Using PBEsol in Quantum ESPRESSO 7.5, volume per atom and density were calculated for 13 crystals that contain germanium, and the table gives the results. Mean atomic masses are taken from the formula and are not results of the calculations.

| crystal | structure | mean atomic mass (u) | volume per atom (Å³) | density (g/cm³) |
|---|---|---|---|---|
| LiFe6Ge4 | R-3m | 58 | 12.4 | 7.7 |
| HfGe | zinc blende | 126 | 27.2 | 7.7 |
| Ge2Pb3Se5 | R-3m | 116 | 25.5 | 7.6 |
| GePb | zinc blende | 140 | 31.6 | 7.4 |
| Ni2SiGe | P2_1/m | 55 | 12.5 | 7.3 |
| GeSnO4 | P2_1/c | 43 | 9.9 | 7.1 |
| CdCu2GeTe4 | I-42m | 103 | 28.1 | 6.1 |
| Ge5Sn3 | R3m | 90 | 27.2 | 5.5 |
| Ca3HfGeO7 | I4mm | 40 | 12.6 | 5.3 |
| SiGe3Sn2 | P3m1 | 81 | 26.1 | 5.1 |
| SiGe | Pmna | 50 | 21.3 | 3.9 |
| Si5Ge2C3 | I-4m2 | 32 | 13.8 | 3.9 |
| Si14GeC | P-42m | 30 | 18.7 | 2.7 |

Taking the 5 crystals that contain silicon as one group, their mean density is 4.6 g/cm³, against 6.8 g/cm³ for the rest. On the whole, the crystals with a higher mean atomic mass are also those with a higher density, with some exceptions. Against the trend, the density of SiGe3Sn2 (5.1 g/cm³) is lower than that of GeSnO4 (7.1 g/cm³), even though the mean atomic mass of SiGe3Sn2 is higher, 81 u against 43 u. Comparing volumes per atom, 26.1 Å³ for SiGe3Sn2 and 9.9 Å³ for GeSnO4, shows why SiGe3Sn2 is the less dense crystal despite its heavier atoms. Density is mean atomic mass divided by volume per atom, and here the volume difference wins.